# Shear modulus and volume per atom of crystals of two elements

The table lists the shear modulus and volume per atom of 12 crystals of two elements. All values were calculated with MACE-MPA-0 in MACE 0.3.16.

```
crystal   structure  shear modulus (GPa)  volume per atom (Å³)
GaAs      NiAs type                 24.1                19.503
Ti3Ag    Cu3Au type                 17.4                17.116
Bi5Sb3          R3m                 10.8                35.403
MgAg           R-3m                 22.0                19.025
AgAu3    Cu3Au type                 23.4                18.020
MnNi      CsCl type                 67.3                12.628
CoRh          Fd-3m                119.8                13.008
WMo7           P2/m                116.2                15.707
ScNi3    Cu3Au type                 71.8                12.788
Co3Pd          Cmmm                101.2                12.224
Fe3Ni2         Immm                 65.7                11.531
MnS            R-3m                 33.1                16.750
```

CoRh has the highest shear modulus here, 119.8 GPa. Bi5Sb3 has the lowest, 10.8 GPa. Crystals with a larger volume per atom mostly have a lower shear modulus. This is a tendency, not a strict rule. Compare CoRh with Fe3Ni2. The volume per atom of CoRh is larger, 13.008 Å³ against 11.531 Å³. But the shear modulus of CoRh is higher, 119.8 GPa against 65.7 GPa. Likewise, compare GaAs with Ti3Ag. The volume per atom of GaAs is 19.503 Å³, and that of Ti3Ag is 17.116 Å³. The larger volume per atom belongs to GaAs. The shear modulus of GaAs is nevertheless higher, with 24.1 GPa against 17.4 GPa.